**Calculated change in volume per atom, distance to the site's neighbours and density of states near the Fermi level for point defects in crystals that contain ruthenium**

For 9 point defects in crystals that contain ruthenium, the table gives the change in volume per atom, distance to the site's neighbours and density of states near the Fermi level as calculated with HSE12s using the unnamed code.

```
crystal   crystal structure                      defect  change in volume (%)  mean distance to neighbours (Å)  DOS within 0.4 eV of the Fermi level (states/eV per atom)
BaRuO3                 R-3m  In-doped, cell of 30 atoms                 3.294                           2.1418                                                      0.301
AlRu              CsCl type  Bi-doped, cell of 32 atoms                 2.920                           2.8141                                                      0.346
VRu               CsCl type  Nb-doped, cell of 32 atoms                 2.083                           2.7708                                                      0.680
Ru                      hcp  Au-doped, cell of 36 atoms                 0.787                           2.7052                                                      0.608
Ti4AlRu5             P4/mmm                       5% Hf                 0.754                           2.8419                                                      0.192
Mg3Sc2Ru             P4/mmm  Cd-doped, cell of 54 atoms                −0.378                           3.1473                                                      0.352
MnRu2Sb             Heusler  Fe-doped, cell of 32 atoms                −0.452                           2.6426                                                      0.273
NbAlRu2             Heusler  Si-doped, cell of 32 atoms                −0.639                           2.6177                                                      0.156
RuSi              CsCl type  Mn-doped, cell of 32 atoms                −0.990                           2.4285                                                      0.100
```

At 0.680 states/eV per atom, the density of states near the Fermi level of Nb-doped VRu is the highest in the table. That of Mn-doped RuSi, at 0.100 states/eV per atom, is the lowest. Crystals with a higher density of states near the Fermi level tend to have a larger change in volume per atom, though not in every case.

One exception is Au-doped Ru. It has a higher density of states near the Fermi level than In-doped BaRuO3, 0.608 states/eV per atom against 0.301 states/eV per atom, but a smaller change in volume per atom, 0.787 % against 3.294 %. For Bi-doped AlRu and Cd-doped Mg3Sc2Ru, the density of states near the Fermi level is close, at 0.346 states/eV per atom and 0.352 states/eV per atom. The change in volume per atom, at 2.920 % and −0.378 %, is not.